The table lists mean nearest-neighbour distance and maximum atomic spin moment for 11 crystals that contain aluminium, all calculated with PBE in VASP.

| crystal | mean nearest-neighbour distance (Å) | max. spin moment of an atom (μB) |
|---|---|---|
| AlFe6PN2 (I-42m) | 1.989 | 1.711 |
| Al3Co2Cu (C2/m) | 2.486 | 0.578 |
| MnAlFeSb (P2_1) | 2.516 | 2.383 |
| Al3CoNiIr (P3m1) | 2.511 | 0.592 |
| MnAl2W (P4/mmm) | 2.734 | 2.661 |
| TiAlCoAg (P4mm) | 2.579 | 0.461 |
| AlCo6Mo (P4/mmm) | 2.504 | 0.732 |
| AlNi6Si (P4/mmm) | 2.474 | 0.156 |
| TiAlP2 (P-4m2) | 2.402 | 0.644 |
| V3Al (Pm-3n) | 2.475 | 0.284 |
| Al4CoNiCu2 (P4/mmm) | 2.514 | 0.541 |

Plotted against each other, mean nearest-neighbour distance and maximum atomic spin moment scatter without a clear trend in this set. With almost equal mean nearest-neighbour distance, 2.516 Å for MnAlFeSb and 2.504 Å for AlCo6Mo, the two still end up far apart in maximum atomic spin moment, at 2.383 μB and 0.732 μB. At the top of the range sits MnAl2W, with a mean nearest-neighbour distance of 2.734 Å. AlFe6PN2 is at the bottom with 1.989 Å.